The degree of spin polarisation near the Fermi level, net spin moment per atom and density of states near the Fermi level listed here for 15 crystals that contain manganese are calculated values. We obtained them with PBE in FLEUR MaX-R8.1. The crystal structures were relaxed beforehand with a different method, PBEsol.

\begin{tabular}{lrrrr}
\hline
crystal & structure & degree of spin polarisation (\%) & net moment per atom (μB) & DOS within 0.2 eV of the Fermi level (states/eV per atom) \\
\hline
MnCo2Pt & Pmmm & 3 & 0.86 & 1.55 \\
NbMn & Cmmm & 36 & 0.27 & 1.10 \\
MnFe2Ni3 & Pmmm & 28 & 1.39 & 1.05 \\
MnMo2Si & Heusler & 39 & 0.38 & 1.03 \\
Mn3Ru3Sn2 & P4mm & 12 & 1.05 & 0.99 \\
MnMo & Cmmm & 39 & 0.65 & 0.96 \\
V2MnFe & P4/mmm & 47 & 0.14 & 0.89 \\
MnW & Cmmm & 38 & 0.62 & 0.85 \\
Mn2FePd3 & Pmmm & 58 & 1.95 & 0.70 \\
MnNi2Sn & Heusler & 28 & 0.99 & 0.66 \\
Na2Mn2SbAs & P4mm & 22 & 0.72 & 0.62 \\
HfMnGa2 & Cmmm & 4 & 0.61 & 0.60 \\
MnN & rock salt & 20 & 1.31 & 0.60 \\
MnZnTe2 & R-3m & 1 & 0.96 & 0.50 \\
MnHgTe2 & P-3m1 & 18 & 0.64 & 0.49 \\
\hline
\end{tabular}

Of the crystals listed, Mn2FePd3 has the largest net spin moment per atom (1.95 μB) and V2MnFe the smallest (0.14 μB). In this table the degree of spin polarisation near the Fermi level and the net spin moment per atom show no clear relation.